### Elemental crystals: computed maximum zone-centre phonon frequency without LO shift, mean nearest-neighbour distance and minimum optical phonon frequency

For 12 elemental crystals, the maximum zone-centre phonon frequency without LO shift, mean nearest-neighbour distance and minimum optical phonon frequency were calculated with optB86b-vdW using VASP. The values are given below.

```
crystal	structure	max. phonon at Γ, no LO shift (cm⁻¹)	mean nearest-neighbour distance (Å)	min. optical phonon at Γ (cm⁻¹)
C	R-3m	1574	1.4244	21.28
Be	hcp	686	2.2148	463.36
Si	P6_3/mmc	502	2.3574	98.33
S	P3_221	448	2.0918	134.25
Ru	hcp	260	2.6402	192.18
Pd	hcp	219	2.7395	65.73
Se	P3_221	198	2.4566	122.03
Pt	hcp	179	2.7483	-25.15
Ag	hcp	171	2.8924	69.19
Zr	hcp	160	3.1662	71.92
Sn	I4_1/amd	129	3.0461	43.09
Te	P3_221	125	2.9216	81.01
```

Where a crystal has a larger mean nearest-neighbour distance than another, its maximum zone-centre phonon frequency without LO shift is in most cases lower. An exception is found for Zr and Te: Zr has the larger mean nearest-neighbour distance of the two (3.1662 Å against 2.9216 Å), yet its maximum zone-centre phonon frequency without LO shift is higher (160 cm⁻¹ against 125 cm⁻¹). Of all entries, Zr has the largest mean nearest-neighbour distance, at 3.1662 Å, while C has the smallest mean nearest-neighbour distance, at 1.4244 Å. If a negative frequency is found in the phonon table, it corresponds to an imaginary mode, and the structure is then not stable in this form.